# Calculated mean nearest-neighbour distance, surface energy and density of states near the Fermi level of films that contain palladium

Unnamed-code calculations with PBE supplied the mean nearest-neighbour distance, surface energy and density of states near the Fermi level of the 13 films that contain palladium tabulated below.

| crystal | crystal structure | film | mean nearest-neighbour distance (Å) | surface energy (J/m²) | DOS within 0.2 eV of the Fermi level (states/eV per atom) |
|---|---|---|---|---|---|
| Ba2PdO3(100) | Immm | 9.7 Å | 2.21 | 1.008 | 0.32 |
| NiPdSi2(100) | Pmn2_1 | 8.5 Å | 2.31 | 1.498 | 0.42 |
| NiPdSiGe(100) | Pmn2_1 | 7.0 Å | 2.34 | 1.295 | 0.39 |
| Pd4Pt2Si2Ge(110) | Amm2 | 5.2 Å | 2.39 | 1.320 | 0.46 |
| MnCo2Pd(110) | P4mm | 3.9 Å | 2.41 | 1.887 | 1.18 |
| CoNi2Pd(010) | C2/m | 7.8 Å | 2.44 | 1.952 | 1.37 |
| Pd2SiGe(010) | Pmc2_1 | 18.8 Å | 2.47 | 1.430 | 0.38 |
| Ti3Pd5(110) | P4/mmm | 7.0 Å | 2.61 | 1.480 | 0.90 |
| NiPd5(10-10) | P-3m1 | 9.6 Å | 2.64 | 1.540 | 1.77 |
| Zn2AuPd(110) | Heusler | 6.6 Å | 2.67 | 0.900 | 0.37 |
| AuPdSn8(100) | C222 | 6.6 Å | 2.80 | 0.391 | 0.39 |
| LaPd3(111) | Cu3Au type | 4.9 Å | 2.85 | 1.000 | 0.34 |
| BaPd2BiSb(010) | Pmm2 | 12.2 Å | 2.86 | 0.572 | 0.56 |

In this set the density of states near the Fermi level is highest for NiPd5(10-10) (1.77 states/eV per atom) and lowest for Ba2PdO3(100) (0.32 states/eV per atom). In most cases, a crystal whose density of states near the Fermi level is higher also has a higher surface energy. Against the trend, BaPd2BiSb(010) combines a higher density of states near the Fermi level than Pd2SiGe(010) (0.56 states/eV per atom versus 0.38 states/eV per atom) with a lower surface energy (0.572 J/m² versus 1.430 J/m²). Likewise, AuPdSn8(100) has a higher density of states near the Fermi level than Ba2PdO3(100) (0.39 states/eV per atom compared with 0.32 states/eV per atom), while its surface energy is lower, at 0.391 J/m² against 1.008 J/m². Among the 4 crystals that contain nickel, the density of states near the Fermi level averages 0.99 states/eV per atom. The remaining crystals average 0.54 states/eV per atom.